## Crystals of space group P6_222: band gap and mean nearest-neighbour distance

Listed below are 10 crystals of space group P6_222 together with their band gap and mean nearest-neighbour distance. All values were calculated with LDA using SIESTA.

```
crystal	band gap (eV)	mean nearest-neighbour distance (Å)
MoSn2	0.156	2.87
GeO2	2.977	1.74
CaSeO4	2.938	1.80
CaSO4	6.089	1.63
SnO2	1.774	1.95
ZnSe	0.909	2.45
MoPb2	0.000	2.95
NbSi2	0.000	2.56
MoC2	0.000	2.12
CO2	6.177	1.39
```

A tendency can be seen for the mean nearest-neighbour distance to be smaller in crystals whose band gap is larger. This does not hold for every pair. MoSn2 has a larger band gap than MoC2 (0.156 eV against 0.000 eV), but a larger mean nearest-neighbour distance (2.87 Å against 2.12 Å). A mean band gap of 3.991 eV is found for the 5 crystals that contain oxygen, compared with 0.213 eV for the rest.